The values below are calculated with HSE06 in the unnamed plane-wave code and cover the density of states near the Fermi level and work function of 9 films with (100) faces. We use crystal structures that were previously relaxed with PBEsol.

```
crystal                             film  DOS within 0.2 eV of the Fermi level (states/eV per atom)  work function (eV)
LaMg2Zn2(100)     9 Å, La at the surface                                                      0.616                3.29
LaCeMg4Zn4(100)   9 Å, Ce at the surface                                                      0.585                3.36
LaYMg4Zn4(100)     9 Å, Y at the surface                                                      0.556                3.48
LaMg4ScZn4(100)   9 Å, Sc at the surface                                                      0.530                3.54
HfTa5Nb(100)     10 Å, Hf at the surface                                                      1.129                3.70
Fe2Ru5B14(100)   10 Å, Fe at the surface                                                      0.231                4.98
RuB2(100)        10 Å, Ru at the surface                                                      0.177                5.05
Co2Ru5B14(100)   10 Å, Co at the surface                                                      0.203                5.08
Ir2Ru5B14(100)   10 Å, Ir at the surface                                                      0.178                5.28
```

The work function and the density of states near the Fermi level run in opposite directions, with a larger work function generally going with a lower density of states near the Fermi level. The tendency does not hold for HfTa5Nb(100) and LaCeMg4Zn4(100). With a work function of 3.70 eV, HfTa5Nb(100) exceeds LaCeMg4Zn4(100) (3.36 eV) in this respect, but its density of states near the Fermi level of 1.129 states/eV per atom is higher than that of LaCeMg4Zn4(100), which is 0.585 states/eV per atom. The mean work function is 5.10 eV among the 4 crystals that contain boron and 3.47 eV among the others.